## On the surface energy, work function, density of states near the Fermi level and mean nearest-neighbour distance of films that contain platinum

Calculations with PBE in VASP gave the surface energy, work function, density of states near the Fermi level and mean nearest-neighbour distance of 10 films that contain platinum, which are collected in the table below.

```json
[
  {"crystal": "Fe3Ni2Pt(100)", "crystal structure": "Cmmm", "film": "3.7 Å", "surface energy (J/m²)": 2.176, "work function (eV)": 4.68, "DOS within 0.2 eV of the Fermi level (states/eV per atom)": 1.040, "mean nearest-neighbour distance (Å)": 2.4445},
  {"crystal": "Ni2Pt(100)", "crystal structure": "Immm", "film": "6.7 Å", "surface energy (J/m²)": 2.026, "work function (eV)": 4.68, "DOS within 0.2 eV of the Fermi level (states/eV per atom)": 1.592, "mean nearest-neighbour distance (Å)": 2.4917},
  {"crystal": "CoPt(10-10)", "crystal structure": "R-3m", "film": "5.5 Å", "surface energy (J/m²)": 1.889, "work function (eV)": 5.02, "DOS within 0.2 eV of the Fermi level (states/eV per atom)": 1.292, "mean nearest-neighbour distance (Å)": 2.5125},
  {"crystal": "PtIr(100)", "crystal structure": "C2/m", "film": "4.5 Å", "surface energy (J/m²)": 1.865, "work function (eV)": 5.51, "DOS within 0.2 eV of the Fermi level (states/eV per atom)": 1.685, "mean nearest-neighbour distance (Å)": 2.6772},
  {"crystal": "CoNiPt2Si2(11-20)", "crystal structure": "R3m", "film": "5.8 Å", "surface energy (J/m²)": 1.825, "work function (eV)": 4.98, "DOS within 0.2 eV of the Fermi level (states/eV per atom)": 0.830, "mean nearest-neighbour distance (Å)": 2.2958},
  {"crystal": "Ni3Pd2PtSi3(010)", "crystal structure": "Amm2", "film": "15.9 Å", "surface energy (J/m²)": 1.645, "work function (eV)": 4.72, "DOS within 0.2 eV of the Fermi level (states/eV per atom)": 0.306, "mean nearest-neighbour distance (Å)": 2.3609},
  {"crystal": "PdPtGe2(010)", "crystal structure": "Pmc2_1", "film": "6.3 Å", "surface energy (J/m²)": 1.456, "work function (eV)": 4.85, "DOS within 0.2 eV of the Fermi level (states/eV per atom)": 0.519, "mean nearest-neighbour distance (Å)": 2.4766},
  {"crystal": "PdPtSi(110)", "crystal structure": "half-Heusler", "film": "6.1 Å", "surface energy (J/m²)": 1.181, "work function (eV)": 4.86, "DOS within 0.2 eV of the Fermi level (states/eV per atom)": 0.233, "mean nearest-neighbour distance (Å)": 2.4295},
  {"crystal": "NiPtSn2(010)", "crystal structure": "Pnnm", "film": "10.6 Å", "surface energy (J/m²)": 0.944, "work function (eV)": 4.31, "DOS within 0.2 eV of the Fermi level (states/eV per atom)": 0.523, "mean nearest-neighbour distance (Å)": 2.6428},
  {"crystal": "PtOsO4(010)", "crystal structure": "Cmmm", "film": "6.4 Å", "surface energy (J/m²)": 0.625, "work function (eV)": 6.60, "DOS within 0.2 eV of the Fermi level (states/eV per atom)": 0.523, "mean nearest-neighbour distance (Å)": 1.9942}
]
```

No crystal in the table exceeded PtIr(100) in density of states near the Fermi level (1.685 states/eV per atom), and none fell below PdPtSi(110) (0.233 states/eV per atom). The surface energy and the density of states near the Fermi level generally rose together: a higher surface energy mostly went with a higher density of states near the Fermi level. One exception was Fe3Ni2Pt(100), whose surface energy of 2.176 J/m² was higher than the 1.865 J/m² of PtIr(100), while its density of states near the Fermi level, 1.040 states/eV per atom, was lower than that of PtIr(100), 1.685 states/eV per atom. Averaged over the 3 crystals that contain palladium, the density of states near the Fermi level was 0.353 states/eV per atom, and over the remaining ones 1.069 states/eV per atom.